### Ionisation energy and electron affinity of sheets that contain sulfur

Below are ionisation energy and electron affinity of 10 sheets that contain sulfur. We calculated them with GPAW at the HSE06@PBE level. The geometries come from an earlier relaxation with PBE.

| crystal | ionisation energy (eV) | electron affinity (eV) |
|---|---|---|
| HfSnS4 | 7.2 | 6.0 |
| ZrHf3S8 | 7.0 | 4.8 |
| PbPS3 | 6.6 | 3.8 |
| In3Se2S | 6.5 | 4.4 |
| GeSnSe2S2 | 6.3 | 5.5 |
| Au2HgSiS4 | 6.0 | 4.2 |
| Pt2TeS3 | 6.0 | 4.2 |
| Ga3Te2S | 5.9 | 3.5 |
| SiPS3 | 5.8 | 3.7 |
| Re2WS6 | 5.1 | 4.1 |

HfSnS4 has the largest electron affinity here (6.0 eV). Ga3Te2S has the smallest (3.5 eV). A higher ionisation energy mostly goes with a larger electron affinity here. PbPS3 breaks the pattern when set beside Au2HgSiS4. Its ionisation energy is higher (6.6 eV against 6.0 eV). Its electron affinity, however, is smaller (3.8 eV against 4.2 eV).